All values in the table are calculated. They cover the bulk modulus and volume per atom of 9 crystals that contain rubidium and come from MACE-MPA-0+D3(BJ) runs in MACE 0.3.16.

| crystal | structure | bulk modulus (GPa) | volume per atom (Å³) |
|---|---|---|---|
| Cs2RbI3 | I4/mmm | 10.37 | 53.327 |
| CsRbSnBr6 | F-43m | 11.33 | 34.735 |
| RbCl | P6_3/mmc | 11.87 | 44.396 |
| CsRbAs2O4 | Pmc2_1 | 19.44 | 21.204 |
| CsRb3As4O8 | Pm | 21.98 | 20.385 |
| Rb2LiFeF6 | P-3m1 | 24.42 | 16.429 |
| RbF | rock salt | 25.91 | 22.416 |
| Rb2CdSeSO6 | R-3m | 44.94 | 17.019 |
| CsRbMnHgF6 | P4_2/mmc | 62.60 | 17.829 |

The highest bulk modulus belongs to CsRbMnHgF6 (62.60 GPa), the lowest bulk modulus to Cs2RbI3 (10.37 GPa). The volume per atom generally runs against the bulk modulus: where one is higher, the other is usually smaller. Not every pair fits. RbF has a bulk modulus of 25.91 GPa and CsRb3As4O8 one of 21.98 GPa, yet the volume per atom of RbF (22.416 Å³) is larger than that of CsRb3As4O8 (20.385 Å³). The tendency also fails for CsRbMnHgF6 and Rb2LiFeF6, where CsRbMnHgF6 has the higher bulk modulus, at 62.60 GPa against 24.42 GPa, while its volume per atom of 17.829 Å³ is larger than the 16.429 Å³ of Rb2LiFeF6. Splitting the table, the 3 crystals that contain fluorine give a mean bulk modulus of 37.64 GPa, the remainder 19.99 GPa.